Crystals that contain tellurium and their density and volume per atom

The following table contains calculated values: the density and volume per atom of 9 crystals that contain tellurium, obtained with r2SCAN+D3(BJ) in VASP 6.6.1. The mean atomic mass is included for reference. It is derived from the formula, not from the calculations.

| crystal | density (g/cm³) | volume per atom (Å³) | mean atomic mass (u) |
|---|---|---|---|
| SnTe (zinc blende) | 4.503 | 45.4 | 123.2 |
| BeTe (zinc blende) | 5.093 | 22.3 | 68.3 |
| Te2Br (antifluorite) | 5.789 | 32.0 | 111.7 |
| TiTe2 (CdI2 type) | 6.206 | 27.0 | 101.0 |
| Ge2Sb2Te5 (P-3m1) | 6.357 | 29.8 | 114.1 |
| NdTe (rock salt) | 6.904 | 32.7 | 135.9 |
| MoTe2 (P2_1/m) | 7.570 | 25.7 | 117.0 |
| HgTe (zinc blende) | 7.803 | 34.9 | 164.1 |
| PbTe (rock salt) | 8.128 | 34.2 | 167.4 |

The largest volume per atom is found for SnTe and the smallest for BeTe. A tendency can be seen in the table: a larger volume per atom mostly comes with a higher mean atomic mass. An exception is SnTe. Its volume per atom of 45.4 Å³ exceeds the 34.2 Å³ of PbTe, but its mean atomic mass, 123.2 u, is lower than that of PbTe, 167.4 u. Comparing Te2Br with MoTe2 yields one more exception: the volume per atom is larger for Te2Br (32.0 Å³) than for MoTe2 (25.7 Å³), but the mean atomic mass of Te2Br (111.7 u) is lower than that of MoTe2 (117.0 u).